For 11 crystals of space group F-43m we give the lattice parameter a and density of states near the Fermi level. All values were computed with PBE using ABINIT 10.8.3.

```
crystal	a (Å)	DOS within 0.2 eV of the Fermi level (states/eV per atom)
Li2AuSb	6.61	0.1
LiMgAuSn	6.71	0.2
LiMgPdSn	6.52	0.3
LuYAuOs	6.93	0.5
LuYAgOs	6.94	0.5
LuYZnOs	6.88	0.6
LuYMgOs	7.00	0.6
LaYAl4	8.02	0.7
AlCu2Mo	6.04	0.9
AlCoAgIr	6.11	1.1
TlO4F	7.40	2.3
```

No consistent trend connects the lattice parameter a with the density of states near the Fermi level in the table.

Calculations of this sort leave open whether all these crystals can be made. Some have so far existed only on paper.